The mean nearest-neighbour distance and formation energy of 11 crystals of space group P-3m1 were calculated with LDA in CP2K 2026.2 and are tabulated below.

```
crystal      mean nearest-neighbour distance (Å)  formation energy (eV/atom)
YAl5N6                                    2.0588                      -1.582
Y2O3                                      2.2367                      -3.910
ZnCd5O6                                   2.2849                      -1.195
Pb2Sb2O5                                  2.3839                      -0.969
GaInS2                                    2.4135                      -0.669
Y2S3                                      2.6726                      -2.210
Y2Se3                                     2.7924                      -1.813
Cd5PbSe6                                  2.8064                      -0.465
Pb3SeS2                                   2.9244                      -0.580
GeSb4Te4                                  2.9593                      -0.076
In2GeBi2Te7                               2.9727                      -0.206
```

The highest formation energy, -0.076 eV/atom, belongs to GeSb4Te4, the lowest, -3.910 eV/atom, to Y2O3. Mean nearest-neighbour distance and formation energy tend to rise together, a larger mean nearest-neighbour distance mostly going with a higher formation energy. Y2S3 departs from this: its mean nearest-neighbour distance is larger than that of ZnCd5O6 (2.6726 Å against 2.2849 Å), yet its formation energy is lower (-2.210 eV/atom against -1.195 eV/atom).